We calculated density of states near the Fermi level, volume per atom, density and formation energy for 11 crystals of space group P-6m2. The method was r2SCAN. The program was the unnamed code. The results are listed below.

| crystal | DOS within 0.2 eV of the Fermi level (states/eV per atom) | volume per atom (Å³) | density (g/cm³) | formation energy (eV/atom) |
|---|---|---|---|---|
| Ti2W3N5 | 0.28 | 9.96 | 12.0 | -0.9584 |
| HfTi3N4 | 0.33 | 10.04 | 7.8 | -1.8000 |
| Ir4SiGe | 0.46 | 13.98 | 17.2 | -0.1379 |
| Au2PdPt | 0.51 | 16.30 | 17.7 | -0.0039 |
| CrRu3N4 | 0.69 | 9.31 | 9.2 | 0.3584 |
| ScGa3C3 | 0.55 | 13.94 | 4.9 | 0.5437 |
| TaPt6Mo | 0.51 | 15.43 | 19.5 | -0.4998 |
| TaW2C3 | 0.34 | 10.74 | 15.1 | -0.2567 |
| Ca6InAg | 1.18 | 32.69 | 2.9 | -0.1485 |
| CrMo3N4 | 0.50 | 9.49 | 8.7 | -0.4616 |
| NbAlMoC | 0.40 | 13.89 | 6.8 | -0.4135 |

The formation energies mostly follow the densities of states near the Fermi level. A crystal with a higher density of states near the Fermi level usually has a higher formation energy. TaPt6Mo and TaW2C3 are one exception to this. The density of states near the Fermi level of TaPt6Mo is higher (0.51 states/eV per atom against 0.34 states/eV per atom). Its formation energy is lower (-0.4998 eV/atom against -0.2567 eV/atom). The density of states near the Fermi level ranges from 0.28 states/eV per atom for Ti2W3N5 to 1.18 states/eV per atom for Ca6InAg.